The table below lists 17 films that contain gallium with their minimum direct gap and mean nearest-neighbour distance, all calculated with r2SCAN+D4 in the unnamed plane-wave code.

| crystal | crystal structure | film | minimum direct gap (eV) | mean nearest-neighbour distance (Å) |
|---|---|---|---|---|
| AlGaAsP(010) | Cm | 11.8 Å | 1.89 | 2.36 |
| GaIn2As3(11-20) | – | 11 Å, As at the surface | 1.06 | 2.54 |
| AgGaS2(110) | I-42d | 18.0 Å | 1.94 | 2.32 |
| Ga2O3(11-20) | R-3 | 7.6 Å | 2.82 | 1.84 |
| Li3Al2GaO6(010) | C2/m | 4.3 Å | 3.07 | 1.85 |
| GaCuO2(11-20) | R-3m | 7.4 Å | 0.93 | 1.86 |
| Ga2AgAsSe2(100) | I-4m2 | 4.0 Å | 0.39 | 2.37 |
| Al2Ga2SiO8(001) | C2/m | 22.4 Å | 2.46 | 1.77 |
| Zn2GaNO2(100) | Cmc2_1 | 4.8 Å | 2.05 | 1.89 |
| Ga5In10Sb4As11(11-20) | – | 11 Å, Sb at the surface | 1.00 | 2.56 |
| AlGaIn2P4(010) | Cm | 10.1 Å | 1.73 | 2.39 |
| Ga5AsP3N(100) | Imm2 | 7.5 Å | 0.79 | 2.21 |
| GaAlP2(11-20) | P3m1 | 11.7 Å | 2.09 | 2.33 |
| GaAlAs2(11-20) | P3m1 | 16.0 Å | 1.68 | 2.43 |
| GaSb(110) | zinc blende | 6.6 Å | 0.74 | 2.64 |
| Ga4CdBi4S(010) | R3m | 6.6 Å | 0.70 | 2.62 |
| Ga2PN(11-20) | P3m1 | 3.5 Å | 2.65 | 1.94 |

There is a general tendency for the mean nearest-neighbour distance to be smaller in crystals whose minimum direct gap is larger. Compare AlGaAsP(010) with GaCuO2(11-20). Although the minimum direct gap of AlGaAsP(010) (1.89 eV) is larger than that of GaCuO2(11-20) (0.93 eV), the mean nearest-neighbour distance of AlGaAsP(010) (2.36 Å) is larger than that of GaCuO2(11-20) (1.86 Å). AlGaIn2P4(010) and Ga5AsP3N(100) form a further exception. The minimum direct gap of AlGaIn2P4(010) is larger (1.73 eV against 0.79 eV for Ga5AsP3N(100)), while the mean nearest-neighbour distance of AlGaIn2P4(010) is larger, with 2.39 Å against 2.21 Å. The minimum direct gap of Zn2GaNO2(100) (2.05 eV) is close to that of GaAlP2(11-20) (2.09 eV). Their mean nearest-neighbour distance, however, is quite different, 1.89 Å for Zn2GaNO2(100) and 2.33 Å for GaAlP2(11-20). Among these crystals, GaSb(110) has the largest mean nearest-neighbour distance, at 2.64 Å, and Al2Ga2SiO8(001) the smallest mean nearest-neighbour distance, at 1.77 Å.